### The volume per atom and maximum atomic spin moment of crystals that contain manganese, as calculated

The following table holds calculated values of the volume per atom and maximum atomic spin moment for 11 crystals that contain manganese. The calculations were done with PBE+D3(BJ) in VASP. The mean atomic mass is not a result of the calculations but follows directly from the formula.

| crystal | mean atomic mass (u) | volume per atom (Å³) | max. spin moment of an atom (μB) |
|---|---|---|---|
| MnC2O6 (P2_1/c) | 19.4 | 14.03 | 2.894 |
| VMn3O8 (R-3m) | 28.6 | 10.94 | 2.886 |
| Mn3CrO8 (R-3m) | 28.7 | 10.88 | 2.842 |
| MnO2 (Pnma) | 29.0 | 10.06 | 2.789 |
| MnO2 (P-3m1) | 29.0 | 10.92 | 2.850 |
| MnO2 (rutile) | 29.0 | 9.41 | 2.702 |
| MnO2 (I4_1/amd) | 29.0 | 10.41 | 2.760 |
| MgMnPCl (R3m) | 36.4 | 18.80 | 3.849 |
| MnAg2SiO4 (P-3m1) | 45.3 | 12.81 | 2.555 |
| TaMnS4 (P-6m2) | 60.7 | 17.24 | 1.317 |
| Mn4Te3Se (P4mm) | 85.2 | 20.30 | 1.677 |

The mean atomic mass and the maximum atomic spin moment broadly run in opposite directions: the crystals with a higher mean atomic mass mostly have a smaller maximum atomic spin moment. This does not hold for MgMnPCl and Mn3CrO8. The mean atomic mass of MgMnPCl is higher (36.4 u against 28.7 u), but its maximum atomic spin moment is larger, at 3.849 μB against 2.842 μB. The maximum atomic spin moment is largest for MgMnPCl (3.849 μB) and smallest for TaMnS4 (1.317 μB).